Table of mean nearest-neighbour distance, density and net spin moment per atom: crystals that contain manganese

This table holds calculated mean nearest-neighbour distance, density and net spin moment per atom for 15 crystals that contain manganese. The method is LDA, and the program is CP2K 2026.2. The column of mean atomic mass follows directly from each formula.

| crystal | structure | mean nearest-neighbour distance (Å) | density (g/cm³) | net moment per atom (μB) | mean atomic mass (u) |
|---|---|---|---|---|---|
| MnAlF5 | Immm | 1.81 | 3.6 | 0.714 | 25.27 |
| MgMnO2 | P3m1 | 1.99 | 3.8 | 1.235 | 27.81 |
| Mn2As2O7 | C2/m | 1.76 | 4.7 | 0.909 | 33.79 |
| MnO | rock salt | 2.14 | 6.0 | 2.223 | 35.47 |
| MgMnS2 | R3m | 2.38 | 2.8 | 1.249 | 35.84 |
| MnSi2 | I4/mmm | 2.39 | 5.5 | 0.303 | 37.04 |
| MnZnS2 | R3m | 2.31 | 3.9 | 1.240 | 46.11 |
| ZrMn2PbO6 | R3 | 1.98 | 7.4 | 0.200 | 50.43 |
| MnZn3 | P4/mmm | 2.59 | 8.2 | 0.000 | 62.77 |
| MnZn3 | Cu3Au type | 2.61 | 8.3 | 0.611 | 62.77 |
| MnAs | P6_3/mmc | 2.43 | 5.8 | 1.689 | 64.93 |
| MnCdPI | Cm | 2.48 | 5.7 | 0.000 | 81.31 |
| MnPTe3 | C2/m | 2.49 | 6.1 | 0.000 | 93.74 |
| MnI2 | C2/m | 2.83 | 5.5 | 0.000 | 102.91 |
| MnBi2Te2S2 | R3m | 2.78 | 7.3 | 0.714 | 113.17 |

- Mean nearest-neighbour distance ranges from 1.76 Å for Mn2As2O7 to 2.83 Å for MnI2.
- Crystals with a larger mean nearest-neighbour distance mostly have a higher mean atomic mass as well.
- Against this tendency, the mean nearest-neighbour distance of MgMnS2 exceeds that of ZrMn2PbO6 (2.38 Å against 1.98 Å), while its mean atomic mass is lower: 35.84 u against 50.43 u.
- Another exception: MnZn3 (Cu3Au type) has a larger mean nearest-neighbour distance than MnCdPI (2.61 Å against 2.48 Å) and still a lower mean atomic mass (62.77 u against 81.31 u).

As a rule, LDA slightly underestimates volumes and so slightly overestimates densities.